**Crystals that contain tellurium compared by densities of states near the Fermi level**

Below are the densities of states near the Fermi level of 9 crystals that contain tellurium. The values are results of SCAN calculations carried out with VASP. The calculations used crystal structures relaxed with PBEsol. Values of the mean atomic mass follow from the composition and were not obtained from the calculations.

```
crystal              mean atomic mass (u)  DOS within 0.2 eV of the Fermi level (states/eV per atom)
VAgTe2 (R-3m)                      103.50                                                      0.686
ZnCoTeO (P3m1)                      66.98                                                      0.389
Zr2NbTe6 (C2/m)                    115.66                                                      0.508
BiTe3 (R3m)                        147.94                                                      0.630
IrTe2 (Pnnm)                       149.14                                                      0.756
La2Ti2TeO5 (P4/mmm)                 58.11                                                      0.401
AgInTe2 (R-3m)                     119.47                                                      0.503
InSbTe2S (Cm)                      104.77                                                      0.440
In2CuTe4 (I-4)                     114.80                                                      0.498
```

With 0.756 states/eV per atom, IrTe2 has the highest density of states near the Fermi level in the table, while ZnCoTeO has the lowest, 0.389 states/eV per atom. The mean atomic mass and the density of states near the Fermi level tend to increase together: crystals with a higher mean atomic mass mostly have a higher density of states near the Fermi level. This does not hold for AgInTe2 and VAgTe2: AgInTe2 has the higher mean atomic mass of the two, 119.47 u compared with 103.50 u, while its density of states near the Fermi level of 0.503 states/eV per atom is lower than the 0.686 states/eV per atom of VAgTe2.